For 10 crystals of space group P4/mmm, rev-vdW-DF2 calculations in VASP 6.6.1 yield the mean nearest-neighbour distance and density shown in the table. Unlike the other columns, the mean atomic mass follows from the formula rather than from the calculations.

\begin{tabular}{lrrr}
\hline
crystal & mean nearest-neighbour distance (Å) & mean atomic mass (u) & density (g/cm³) \\
\hline
Hg3SnS4 & 2.7614 & 106.09 & 8.1 \\
Zr2CN & 2.3172 & 52.12 & 6.9 \\
Al4Ni3Ag & 2.5109 & 48.98 & 6.3 \\
GeSnSe2 & 2.9171 & 87.32 & 5.8 \\
CsScBr2Cl & 2.8459 & 74.62 & 4.1 \\
Li2MgHgF6 & 2.1629 & 35.28 & 3.7 \\
BaLaC12 & 1.5657 & 30.03 & 3.3 \\
SrLaC12 & 1.5545 & 26.48 & 3.0 \\
Li2MgZnF6 & 2.1161 & 21.76 & 2.9 \\
CaLaC12 & 1.5458 & 23.08 & 2.7 \\
\hline
\end{tabular}

At 8.1 g/cm³, the density of Hg3SnS4 is the highest in the set. CaLaC12 has the lowest, 2.7 g/cm³. Crystals with a higher density mostly have a higher mean atomic mass as well. Compare Zr2CN and GeSnSe2. The density of Zr2CN is higher, 6.9 g/cm³ against 5.8 g/cm³, yet its mean atomic mass of 52.12 u is lower than the 87.32 u of GeSnSe2. The crystal GeSnSe2 is less dense than Zr2CN even though its atoms are heavier. They take up more room, 24.89 Å³ per atom against 12.47 Å³, and since density is mean atomic mass divided by volume per atom, the extra room accounts for the difference.

Whether all of these crystals can be made lies outside what these calculations show, and some of them exist only on paper.